Every value in the table below is a calculated one: VASP was used with SCAN to obtain the minimum direct gap and bulk modulus of 7 crystals that contain oxygen.

| crystal | structure | minimum direct gap (eV) | bulk modulus (GPa) |
|---|---|---|---|
| ZnO | zinc blende | 1.06 | 159 |
| PbZrO3 | cubic perovskite | 2.74 | 174 |
| YAlO3 | R32 | 4.91 | 190 |
| MgTiO3 | cubic perovskite | 2.92 | 205 |
| PbTiO3 | cubic perovskite | 2.02 | 206 |
| SrZrAl2O6 | P4/mmm | 2.74 | 220 |
| TiSiO4 | Cmmm | 1.45 | 268 |

The bulk modulus is highest for TiSiO4 (268 GPa) and lowest for ZnO (159 GPa). In this table the minimum direct gap and the bulk modulus show no clear relation to each other.